## Crystals of the CdI2 type and their calculated lattice parameter c, minimum optical phonon frequency and maximum zone-centre phonon frequency without LO shift

We calculated the lattice parameter c, minimum optical phonon frequency and maximum zone-centre phonon frequency without LO shift of 11 crystals of the CdI2 type with LDA as implemented in SIESTA, and the table that follows reports the values obtained.

| crystal | c (Å) | min. optical phonon at Γ (cm⁻¹) | max. phonon at Γ, no LO shift (cm⁻¹) |
|---|---|---|---|
| NiTe2 | 5.186 | 88 | 227 |
| GeSe2 | 5.735 | 128 | 274 |
| Co2Ir | 6.043 | 111 | 312 |
| VSe2 | 5.923 | 151 | 358 |
| SnO2 | 4.358 | 419 | 496 |
| HfO2 | 4.524 | 307 | 570 |
| Ta2N | 4.790 | 108 | 586 |
| TaO2 | 4.594 | 338 | 600 |
| GeO2 | 4.433 | 417 | 601 |
| V2N | 4.350 | 240 | 653 |
| SiO2 | 4.404 | 566 | 853 |

Within the table, Co2Ir has the largest lattice parameter c, at 6.043 Å, while V2N has the smallest, at 4.350 Å. A general tendency emerges from the data, in that a smaller lattice parameter c is usually found in crystals with a higher maximum zone-centre phonon frequency without LO shift. Not all crystals follow the trend, as TaO2 and SnO2 show. The maximum zone-centre phonon frequency without LO shift is higher for TaO2 (600 cm⁻¹ versus 496 cm⁻¹), but the lattice parameter c of TaO2, 4.594 Å, is larger than that of SnO2, 4.358 Å. Along the series SiO2 4.404 Å, GeO2 4.433 Å, SnO2 4.358 Å, in which a single element is replaced by the next heavier member of its group, the lattice parameter c does not change in one direction throughout.